Crystals of space group Cc that contain selenium: calculated effective electron mass, lattice parameter c and effective hole mass

This table collects calculated effective electron mass, lattice parameter c and effective hole mass for 7 crystals of space group Cc that contain selenium, obtained with r2SCAN in VASP 6.6.1.

```
crystal	electron mass (mₑ)	c (Å)	hole mass (mₑ)
AlCuSeS	0.196	6.580	0.60
Cu2SiSe3	0.122	6.680	0.29
LiPSe2	0.403	5.522	0.61
Ga2Te2Se	0.295	7.191	0.36
AlAgSeS	0.201	6.674	0.61
AlAuSeS	0.466	6.390	0.44
Ga2Se3	0.177	6.690	0.41
```

Of all entries, Ga2Te2Se has the largest lattice parameter c, 7.191 Å, and LiPSe2 the smallest, 5.522 Å. As a tendency, effective hole mass and lattice parameter c move in opposite directions across these crystals.

The tendency does not hold for AlAgSeS and AlAuSeS. With 0.61 mₑ against 0.44 mₑ, AlAgSeS leads in effective hole mass, while its lattice parameter c of 6.674 Å is larger than the 6.390 Å of AlAuSeS. Replacing one element by the next in its group does not move the lattice parameter c in one direction: AlCuSeS 6.580 Å, AlAgSeS 6.674 Å, AlAuSeS 6.390 Å.